### Crystals that contain germanium and their density, volume per atom and formation energy

We have now calculated the density, volume per atom and formation energy for 9 crystals that contain germanium, using PBE in VASP, and the results are collected in the table.

\begin{tabular}{lrrrr}
\hline
crystal & structure & density (g/cm³) & volume per atom (Å³) & formation energy (eV/atom) \\
\hline
GePb2C & Cm & 8.1 & 25.723 & 0.9347 \\
Si4Ge3Sn & Pm & 4.0 & 23.376 & 0.0687 \\
GaGeSbS4 & I-4m2 & 4.4 & 21.337 & -0.1940 \\
HfRhGe & P-62m & 11.8 & 16.588 & -0.8629 \\
PtIrGe2 & Pmc2\_1 & 13.5 & 16.379 & -0.4289 \\
HfNiGe2 & Pmmn & 10.0 & 15.947 & -0.2928 \\
TiReGe & P-62m & 11.1 & 15.253 & -0.4501 \\
ZnGeO3 & C2/c & 4.9 & 12.564 & -1.5482 \\
MgV2GeO8 & Amm2 & 3.8 & 11.816 & -2.0307 \\
\hline
\end{tabular}

Where the volume per atom is larger, the formation energy is usually higher too. The trend does not hold for HfRhGe compared with HfNiGe2. With 16.588 Å³ against 15.947 Å³, HfRhGe has the larger volume per atom, but its formation energy of -0.8629 eV/atom is lower than that of HfNiGe2, which is -0.2928 eV/atom. GePb2C comes out on top for volume per atom with 25.723 Å³, while MgV2GeO8 sits at the bottom with 11.816 Å³.